## Crystals of space group I-42m, calculated effective electron mass and effective hole mass

Calculations with HSE06 in VASP gave the effective electron mass and effective hole mass of 17 crystals of space group I-42m, which are listed here.

| crystal | electron mass (mₑ) | hole mass (mₑ) |
|---|---|---|
| Li3NbO4 | 2.25 | 1.991 |
| Mg2GaAgS4 | 0.24 | 1.919 |
| Mg2ScCuS4 | 0.89 | 1.626 |
| Li2CdSnS4 | 0.26 | 0.607 |
| Be2GaCuS4 | 0.42 | 0.550 |
| AlGaTl2Se4 | 0.30 | 0.544 |
| InCd2CuS4 | 0.16 | 0.519 |
| GaInCu2S4 | 0.17 | 0.441 |
| Mg2ZnCdSe4 | 0.17 | 0.399 |
| CdCu2SnS4 | 0.16 | 0.381 |
| Al2CuAgTe4 | 0.15 | 0.297 |
| B4SbP3 | 0.30 | 0.272 |
| CdAg2SiTe4 | 0.11 | 0.249 |
| CdCu2SiTe4 | 0.12 | 0.226 |
| CdAg2SnTe4 | 0.07 | 0.173 |
| AgAu2PSe4 | 0.05 | 0.130 |
| In4GeP2Te | 0.05 | 0.110 |

The effective electron mass is mostly larger where the effective hole mass is larger, though not in every case. The tendency does not hold for InCd2CuS4 and B4SbP3. Although InCd2CuS4 has the larger effective hole mass, 0.519 mₑ compared with 0.272 mₑ, its effective electron mass of 0.16 mₑ is smaller than the 0.30 mₑ of B4SbP3. Mg2GaAgS4 and Be2GaCuS4 form a further exception: Mg2GaAgS4 has the larger effective hole mass (1.919 mₑ against 0.550 mₑ), yet its effective electron mass is smaller than that of Be2GaCuS4 (0.24 mₑ against 0.42 mₑ).